This table holds 8 crystals that contain zinc. Each row gives the density, band gap and volume per atom, calculated with LDA in CP2K.

| crystal | structure | density (g/cm³) | band gap (eV) | volume per atom (Å³) |
|---|---|---|---|---|
| Zn3Sn5O8 | P4mm | 5.918 | 0.00 | 16.094 |
| ZnHgAsBr | R3m | 6.304 | 0.00 | 27.711 |
| ZnCu2GeTe4 | I-42m | 6.126 | 0.00 | 26.275 |
| MgZnNi | Imma | 6.015 | 0.00 | 13.653 |
| Zn4SO3 | P-43m | 5.431 | 0.36 | 13.055 |
| ZnSiP2 | I-42d | 3.524 | 1.16 | 18.310 |
| Mg2Zn2CdTe5 | I-4m2 | 5.019 | 1.36 | 30.763 |
| ZnCd2Br4F2 | I4/mmm | 4.184 | 1.61 | 28.565 |

The band gap and the density tend to move in opposite directions. A larger band gap usually goes with a lower density. An exception is Mg2Zn2CdTe5 against ZnSiP2. Its band gap is larger (1.36 eV against 1.16 eV), yet its density is higher (5.019 g/cm³ against 3.524 g/cm³). ZnHgAsBr has the highest density in the table, at 6.304 g/cm³. ZnSiP2 has the lowest, at 3.524 g/cm³.

With LDA, we usually get slightly smaller volumes than measured. That makes the densities slightly too high.